### Crystals that contain lead: formation energy, minimum direct gap, volume per atom and effective hole mass

The table lists formation energy, minimum direct gap, volume per atom and effective hole mass for 7 crystals that contain lead. All values were calculated with r2SCAN in VASP.

```
crystal                 formation energy (eV/atom)  minimum direct gap (eV)  volume per atom (Å³)  hole mass (mₑ)
Cs2SnPbBr2Cl4 (I4/mmm)                     -1.6334                      1.4                 37.17            0.14
Pb5Te2SeS2 (I4mm)                          -0.5573                      0.8                 31.22            0.30
Mg2PbS3 (P-3m1)                            -1.2880                      2.5                 20.43            0.42
Nb2Pb3O8 (C2)                              -2.1798                      3.9                 16.23            1.20
WPb2TeO8 (I-4)                             -1.6296                      3.0                 15.16            1.54
Zr2SnPb3O9 (Amm2)                          -2.3841                      3.4                 14.42            0.83
ScPb2SbO6 (P4/mmm)                         -2.0551                      2.8                 13.42            0.65
```

- Cs2SnPbBr2Cl4 and ScPb2SbO6 mark the two ends of the range in volume per atom, with 37.17 Å³ and 13.42 Å³.
- Crystals with a larger effective hole mass mostly have a smaller volume per atom.
- Compare Nb2Pb3O8 with ScPb2SbO6. Nb2Pb3O8 has the larger effective hole mass, 1.20 mₑ against 0.65 mₑ, and still its volume per atom of 16.23 Å³ is larger than the 13.42 Å³ of ScPb2SbO6.
- The 4 crystals that contain oxygen have a mean volume per atom of 14.81 Å³, the others one of 29.61 Å³.

Not every crystal listed is known to be makeable. Calculations of this kind cannot decide that, and some exist only on paper.